Density of states near the Fermi level and work function of films with (010) faces

Quantum ESPRESSO 7.5 calculations with PBEsol supplied the density of states near the Fermi level and work function of the 9 films with (010) faces tabulated below.

| crystal | crystal structure | film | DOS within 0.2 eV of the Fermi level (states/eV per atom) | work function (eV) |
|---|---|---|---|---|
| Ta5NbC3N3(010) | Amm2 | 13.6 Å | 0.35 | 4.5 |
| NiSi(010) | – | 10 Å, Ni at the surface | 0.35 | 5.0 |
| NiSi2P3(010) | – | 11 Å, P at the surface | 0.43 | 5.5 |
| NiRuGe2(010) | Pmc2_1 | 12.3 Å | 0.51 | 4.4 |
| YAl3Ni(010) | Pnma | 6.0 Å | 0.69 | 4.1 |
| La2AuPt(010) | Amm2 | 5.9 Å | 0.76 | 3.3 |
| CoCuSiGe(010) | Pmc2_1 | 5.7 Å | 0.76 | 4.1 |
| Zr2NiPt(010) | Amm2 | 10.1 Å | 0.93 | 3.8 |
| Zr2TiNi3(010) | – | 15 Å, Ti at the surface | 1.01 | 4.1 |

Crystals with a higher density of states near the Fermi level tend to have a smaller work function. Against the trend, Zr2TiNi3(010) combines a higher density of states near the Fermi level than La2AuPt(010) (1.01 states/eV per atom versus 0.76 states/eV per atom) with a larger work function (4.1 eV versus 3.3 eV).